### Computed formation energy, volume per atom and density of states near the Fermi level for a set of crystals that contain tin

This table collects the formation energy, volume per atom and density of states near the Fermi level of 10 crystals that contain tin. The values come from SCAN calculations carried out in VASP 6.6.1. The mean atomic mass follows directly from each formula and is not a calculated quantity.

```
crystal        structure  formation energy (eV/atom)  volume per atom (Å³)  mean atomic mass (u)  DOS within 0.2 eV of the Fermi level (states/eV per atom)
La2MgAu2Sn          P3m1                      -0.904                 26.04                   136                                                      0.744
AuSn4               Ccce                      -0.054                 25.22                   134                                                      0.401
AuPdSn4           P4/mmm                      -0.271                 23.33                   130                                                      0.343
Si3Sn2Pb3            R3m                       0.333                 31.27                   118                                                      0.106
InAgSn      half-Heusler                       0.089                 25.67                   114                                                      0.276
MgAuSn      half-Heusler                      -0.656                 21.56                   113                                                      0.326
CuSn           NiAs type                      -0.019                 18.30                    91                                                      0.294
Si2Ge3Sn2C           R3m                       0.528                 22.04                    65                                                      0.172
MgNi2Sn          Heusler                      -0.288                 14.01                    65                                                      0.487
Ti4InSnC2          P-6m2                      -0.849                 14.81                    56                                                      0.349
```

The largest volume per atom in the table belongs to Si3Sn2Pb3 (31.27 Å³), the smallest to MgNi2Sn (14.01 Å³). A higher mean atomic mass generally goes with a larger volume per atom. The trend does not hold for AuSn4 against Si3Sn2Pb3. Although AuSn4 has a higher mean atomic mass, 134 u compared with 118 u, its volume per atom of 25.22 Å³ is smaller than the 31.27 Å³ of Si3Sn2Pb3.

Calculations of this kind do not show whether all of these crystals can be made. Some exist only on paper.